The mean nearest-neighbour distance and formation energy of 11 crystals that contain nickel are given below. Each value is a calculated result. The calculations used PBEsol in VASP.

```
crystal	structure	mean nearest-neighbour distance (Å)	formation energy (eV/atom)
InNi3Cu3Sn	Pmm2	2.4306	0.2718
NiPd3	C2/c	2.6234	0.0378
CoNi2Mo	Pmmm	2.4283	0.0361
NiPtW	Imm2	2.6254	-0.2555
NbNiSi4	R-3m	2.3483	-0.3438
NiAuPd2Si4	Pm	2.3866	-0.4126
TiAl8CoNi4	P2/m	2.4289	-0.5390
ZrNiP2	P4/nmm	2.4372	-1.0705
Co2NiO4	spinel	1.8969	-1.0722
InNi2SbO6	R3	2.0186	-1.2260
Zr2Ni3Pb2O8	I4/mmm	2.0274	-1.6676
```

Crystals with a higher formation energy mostly have a larger mean nearest-neighbour distance as well. This is a tendency, not a strict rule. InNi3Cu3Sn and NiPtW go against this tendency. InNi3Cu3Sn has the higher formation energy, 0.2718 eV/atom against −0.2555 eV/atom. Yet its mean nearest-neighbour distance is smaller, 2.4306 Å against 2.6254 Å. A similar formation energy does not mean a similar mean nearest-neighbour distance. ZrNiP2 and Co2NiO4 show this. Their formation energies are −1.0705 eV/atom and −1.0722 eV/atom, their mean nearest-neighbour distances 2.4372 Å and 1.8969 Å. The mean nearest-neighbour distance ranges from 1.8969 Å to 2.6254 Å. The low end is Co2NiO4. The high end is NiPtW.

Some of these crystals exist only on paper. Whether all of them can be made is not shown by such calculations.